This entry records calculated density of states near the Fermi level and volume per atom for 9 crystals that contain nickel. All values were obtained with RPBE as implemented in Quantum ESPRESSO 7.5.

| crystal | structure | DOS within 0.2 eV of the Fermi level (states/eV per atom) | volume per atom (Å³) |
|---|---|---|---|
| NiB | NiAs type | 0.56 | 8.752 |
| Al3Ni2Rh | P-3m1 | 0.58 | 12.959 |
| TaNi2Ru | P4/mmm | 0.90 | 13.457 |
| NiSi2 | fluorite | 0.30 | 13.657 |
| ScNi2 | cubic Laves | 0.81 | 14.247 |
| HfNi2 | cubic Laves | 0.62 | 14.261 |
| ZrNi2 | cubic Laves | 1.04 | 14.510 |
| NiSiGe | half-Heusler | 0.35 | 14.994 |
| Ni2AgSn | Heusler | 0.62 | 15.345 |

For these crystals, knowing the density of states near the Fermi level gives little indication of the volume per atom. The largest volume per atom in the table belongs to Ni2AgSn, at 15.345 Å³. The smallest belongs to NiB, at 8.752 Å³.